This table holds calculated density of states near the Fermi level and work function of 16 films that contain copper. Method: PBE, program: CP2K. Atomic positions and cells were first relaxed with PBEsol.

| crystal | crystal structure | film | DOS within 0.2 eV of the Fermi level (states/eV per atom) | work function (eV) |
|---|---|---|---|---|
| CuIr2(101) | I4/mcm | 5.3 Å | 1.201 | 5.114 |
| ScZrCu2(110) | P4/mmm | 6.8 Å | 1.117 | 3.600 |
| TaCu(10-10) | R-3m | 6.4 Å | 0.948 | 4.606 |
| ScCu(010) | Cmcm | 9.9 Å | 0.908 | 3.461 |
| AlNiCuRh(110) | Pmm2 | 8.6 Å | 0.868 | 4.885 |
| Cu5W(10-10) | P6_322 | 11.6 Å | 0.783 | 4.171 |
| Cu2As(100) | P4/nmm | 3.7 Å | 0.780 | 4.865 |
| AlNiCu(11-20) | P3m1 | 5.3 Å | 0.598 | 4.305 |
| CoCuSi2(010) | – | 11 Å, Cu at the surface | 0.508 | 4.119 |
| InCu2Au2Sn(100) | I4mm | 4.0 Å | 0.452 | 4.372 |
| CuSe2(100) | Pnnm | 15.0 Å | 0.446 | 4.998 |
| Al4CuRh(100) | I422 | 9.0 Å | 0.400 | 4.449 |
| Cu3Sn(0001) | P6_3/mmc | 6.4 Å | 0.388 | 4.576 |
| Al4CuAu(100) | I422 | 12.3 Å | 0.373 | 4.425 |
| Al2Cu(10-10) | CdI2 type | 12.3 Å | 0.340 | 4.226 |
| Al3NiCu2(10-10) | P-3m1 | 10.7 Å | 0.295 | 4.507 |

The work function is largest for CuIr2(101), at 5.114 eV, and smallest for ScCu(010), at 3.461 eV. Sorting by the density of states near the Fermi level leaves the work function without a clear pattern.